We calculated the density of states near the Fermi level and work function of 6 films that contain tungsten. The method was WC, and the program was PySCF 2.15.1. The crystal structures were relaxed beforehand with PBEsol.

| crystal | crystal structure | film | DOS within 0.2 eV of the Fermi level (states/eV per atom) | work function (eV) |
|---|---|---|---|---|
| Al3W2B10(11-20) | – | 8 Å, W at the surface | 0.24 | 5.329 |
| W3BiP2(100) | – | 8 Å, Bi at the surface | 0.52 | 4.501 |
| W3Mo(010) | Cmmm | 8.9 Å | 0.69 | 5.001 |
| WMo(010) | Cmmm | 8.9 Å | 0.77 | 4.851 |
| WMoSi2Ge2(100) | C2/m | 4.0 Å | 1.01 | 4.526 |
| W2Mo(001) | I4/mmm | 9.4 Å | 1.02 | 4.232 |

In most cases, a crystal with a larger work function has a lower density of states near the Fermi level. This is a tendency, not a law. W3BiP2(100) and WMo(010) are a counterexample. With 4.851 eV against 4.501 eV, WMo(010) has the larger work function. But its density of states near the Fermi level is higher: 0.77 states/eV per atom, against 0.52 states/eV per atom for W3BiP2(100). W2Mo(001) has the highest density of states near the Fermi level in the table, 1.02 states/eV per atom. Al3W2B10(11-20) has the lowest, 0.24 states/eV per atom. The work function is almost equal for W3BiP2(100) (4.501 eV) and WMoSi2Ge2(100) (4.526 eV). The density of states near the Fermi level is not: 0.52 states/eV per atom for W3BiP2(100), 1.01 states/eV per atom for WMoSi2Ge2(100).